This table covers 6 phosphorus-doped crystals that contain oxygen. Their maximum atomic spin moment, maximum gap near the Fermi level and substitution energy come from r2SCAN calculations run in the unnamed code.

```
crystal  crystal structure                     defect  max. spin moment of an atom (μB)  max. gap near the Fermi level (eV)  substitution energy (eV)
InHO2               Pmn2_1  P-doped, cell of 32 atoms                              0.24                                 1.0                       6.1
BeO               wurtzite  P-doped, cell of 72 atoms                              0.30                                 5.0                      11.6
Sr2TiO4             I4/mmm  P-doped, cell of 35 atoms                              0.32                                 1.1                       8.6
Sc2O3                 C2/m  P-doped, cell of 45 atoms                              0.42                                 1.3                       8.1
BaAl2O4             P6_322  P-doped, cell of 42 atoms                              0.43                                 3.1                       7.1
TiO2                  Pnma  P-doped, cell of 24 atoms                              0.49                                 0.4                       6.9
```

Of all entries, P-doped BeO reaches the largest maximum gap near the Fermi level (5.0 eV) and P-doped TiO2 the smallest (0.4 eV). Crystals with a higher substitution energy mostly have a larger maximum gap near the Fermi level as well. The tendency fails for P-doped Sr2TiO4 and P-doped BaAl2O4. Although P-doped Sr2TiO4 has the higher substitution energy, 8.6 eV against 7.1 eV, its maximum gap near the Fermi level of 1.1 eV is smaller than the 3.1 eV of P-doped BaAl2O4.